The numbers in this table are calculated, not measured: density of states near the Fermi level, lattice parameter a, Fermi velocity and bulk modulus for 7 crystals with the rock-salt structure, from HSE06 runs in the unnamed plane-wave code.

| crystal | DOS within 0.2 eV of the Fermi level (states/eV per atom) | a (Å) | mean Fermi velocity (×10⁵ m/s) | bulk modulus (GPa) |
|---|---|---|---|---|
| TaAs | 0.7 | 5.216 | 7.26 | 174.4 |
| HfN | 0.3 | 4.521 | 12.65 | 287.0 |
| LaS | 0.5 | 5.857 | 8.69 | 87.6 |
| YS | 0.4 | 5.503 | 9.70 | 101.3 |
| CeS | 0.6 | 5.588 | 2.23 | 99.2 |
| TaP | 0.6 | 5.026 | 7.73 | 203.5 |
| HgS | 0.3 | 5.508 | 4.98 | 78.9 |

In most cases the crystal with the larger lattice parameter a has the lower bulk modulus. Not every pair follows it. For LaS the lattice parameter a is 5.857 Å and for HgS it is 5.508 Å, but the bulk modulus of LaS (87.6 GPa) is higher than that of HgS (78.9 GPa). The lattice parameter a of LaS is largest in the table at 5.857 Å, while that of HfN is smallest at 4.521 Å.